**Results table: formation energy and mean nearest-neighbour distance of crystals of space group R-3m that contain phosphorus**

For 7 crystals of space group R-3m that contain phosphorus, the formation energy and mean nearest-neighbour distance were calculated in CP2K at the LDA level and are listed below.

<table>
<tr><th>crystal</th><th>formation energy (eV/atom)</th><th>mean nearest-neighbour distance (Å)</th></tr>
<tr><td>Pb6As3P</td><td>0.2182</td><td>2.8857</td></tr>
<tr><td>Cd6As3P</td><td>0.1690</td><td>2.6663</td></tr>
<tr><td>P4Te3</td><td>0.1852</td><td>2.6521</td></tr>
<tr><td>Al2SbP</td><td>-0.1888</td><td>2.5965</td></tr>
<tr><td>Zr5P3C2</td><td>-1.2249</td><td>2.4450</td></tr>
<tr><td>Al2PN</td><td>-0.6508</td><td>2.2017</td></tr>
<tr><td>B6P</td><td>-0.3049</td><td>1.7494</td></tr>
</table>

The largest mean nearest-neighbour distance in the table belongs to Pb6As3P (2.8857 Å), the smallest to B6P (1.7494 Å). Formation energy and mean nearest-neighbour distance tend to rise together here, with some exceptions. Compare B6P with Zr5P3C2. The formation energy of B6P is higher (-0.3049 eV/atom against -1.2249 eV/atom), yet its mean nearest-neighbour distance (1.7494 Å) is smaller than that of Zr5P3C2 (2.4450 Å).